So far I have finished 10 films with (11-20) faces. The table shows their density of states near the Fermi level and work function, all calculated with PBE in GPAW.

\begin{tabular}{lrrrr}
\hline
crystal & crystal structure & film & DOS within 0.2 eV of the Fermi level (states/eV per atom) & work function (eV) \\
\hline
Co2Rh(11-20) & CdI2 type & 6.5 Å & 1.33 & 4.389 \\
CoNiPd(11-20) & P3m1 & 5.3 Å & 1.22 & 4.520 \\
HfAl(11-20) & WC type & 9.2 Å & 0.75 & 3.226 \\
ZrTiN2(11-20) & P-6m2 & 4.6 Å & 0.69 & 3.475 \\
MgPb(11-20) & R-3m & 3.6 Å & 0.65 & 4.011 \\
NiAs(11-20) & – & 7 Å, Ni at the surface & 0.63 & 4.892 \\
PdBi(11-20) & NiAs type & 13.0 Å & 0.56 & 4.304 \\
Ta2SeC(11-20) & P-6m2 & 9.5 Å & 0.42 & 3.957 \\
Ag2Au3Pd(11-20) & – & 9 Å, Pd at the surface & 0.34 & 4.774 \\
Pb2PF(11-20) & R-3m & 6.2 Å & 0.29 & 4.228 \\
\hline
\end{tabular}

Of the crystals in the table, NiAs(11-20) has the largest work function (4.892 eV) and HfAl(11-20) the smallest work function (3.226 eV). As far as these results go, there is no clear link between work function and density of states near the Fermi level. Averaged over the 3 crystals that contain palladium, the work function is 4.533 eV. For the rest it is 4.025 eV.